Using r2SCAN+D4 in VASP, we calculated the density, band gap and mean nearest-neighbour distance of 10 crystals that contain silver, and the results are collected in the table below. The mean atomic mass is given by the formula of each crystal, not by the calculations.

```
crystal	structure	density (g/cm³)	band gap (eV)	mean atomic mass (u)	mean nearest-neighbour distance (Å)
InAg	P4/mmm	9.2	0.0	111.3	3.04
Al2AgAuO4	P-6m2	8.0	0.8	52.9	1.96
AgInTe2	R-3m	7.4	0.0	119.5	2.98
AgTeSe2	I4/mmm	7.1	0.0	98.4	2.85
AgSe3	Im-3m	6.9	0.0	86.2	2.75
AgBO2	I-42d	6.8	1.7	37.7	1.72
AgInTe2	I-42d	5.9	0.6	119.5	2.79
Mg2GaAgSe4	Pmn2_1	4.4	2.1	67.8	2.47
AgHF2	R-3m	4.4	1.9	36.7	1.46
Li3Ag	Cu3Au type	3.2	0.0	32.2	2.86
```

Where the mean nearest-neighbour distance is larger, the band gap is usually smaller. One pair that breaks the pattern is Mg2GaAgSe4 and AgBO2. Although Mg2GaAgSe4 has a larger mean nearest-neighbour distance (2.47 Å, compared with 1.72 Å for AgBO2), its band gap is larger (2.1 eV, compared with 1.7 eV). Of all the crystals here, InAg has the largest mean nearest-neighbour distance, at 3.04 Å, and AgHF2 the smallest mean nearest-neighbour distance, at 1.46 Å.